Computed density and elastic constant C12 for crystals that contain tin

The entries in the table are the density and elastic constant C12 of 12 crystals that contain tin, computed with PBEsol in the unnamed code.

```
crystal,structure,density (g/cm³),C12 (GPa)
Cu2AgSn,F-43m,9.46,119.21
Ba3Hf2SnO9,P4/mmm,8.01,82.74
MgSn2Bi2,R-3m,7.71,30.84
Ba2RuSnO6,Fm-3m,7.34,85.07
Ge3Sn3N8,R-3m,7.03,121.86
SnTe,R3m,6.58,18.83
AgSnAs,P4_2/mmc,6.56,34.30
CdSn4Se5,I4/m,6.36,40.05
Sn2As2O7,Fd-3m,6.20,100.37
Ge3Sn3N8,P-6,5.73,77.84
MgZnSn,half-Heusler,5.38,40.73
MgSnN2,P3m1,5.06,94.67
```

The elastic constant C12 does not follow the density in any recognisable way here. The mean density is 5.94 g/cm³ for the 3 crystals that contain nitrogen and 7.07 g/cm³ for all other crystals in the table. The density ranges from 5.06 g/cm³ for MgSnN2 to 9.46 g/cm³ for Cu2AgSn.